The table lists the volume per atom and density of 10 crystals that contain cadmium, calculated with SevenNet-l3i5 in SevenNet 0.13.0. The mean atomic mass is not a calculated result but follows directly from the formula.

```
crystal,structure,volume per atom (Å³),mean atomic mass (u),density (g/cm³)
Mg6ZnCdO8,P4/mmm,10.4,28.2,4.5
Mg4ZnCd2O7,Cm,11.0,35.7,5.4
Mg3CdO4,Cm,12.7,31.2,4.1
Zn5CdO6,P-4m2,13.1,44.6,5.7
ZnCd2N2,I4/mmm,15.3,63.6,6.9
Cd2SeO,R-3m,18.3,79.9,7.2
CdHg2SnS4,P4/mmm,22.2,95.1,7.1
CdSnAs2,R-3m,23.5,95.2,6.7
Na2SrCdSb2,Pmc2_1,30.1,81.6,4.5
Cd5Te4S,R3m,34.3,110.5,5.4
```

Of the crystals listed, Cd5Te4S has the largest volume per atom (34.3 Å³) and Mg6ZnCdO8 the smallest (10.4 Å³). Crystals with a larger volume per atom mostly have a higher mean atomic mass as well. The tendency fails for Mg3CdO4 and Mg4ZnCd2O7. Although Mg3CdO4 has the larger volume per atom, 12.7 Å³ against 11.0 Å³, its mean atomic mass of 31.2 u is lower than the 35.7 u of Mg4ZnCd2O7. The 5 crystals that contain oxygen have a mean volume per atom of 13.1 Å³. For the others, the mean is 25.1 Å³.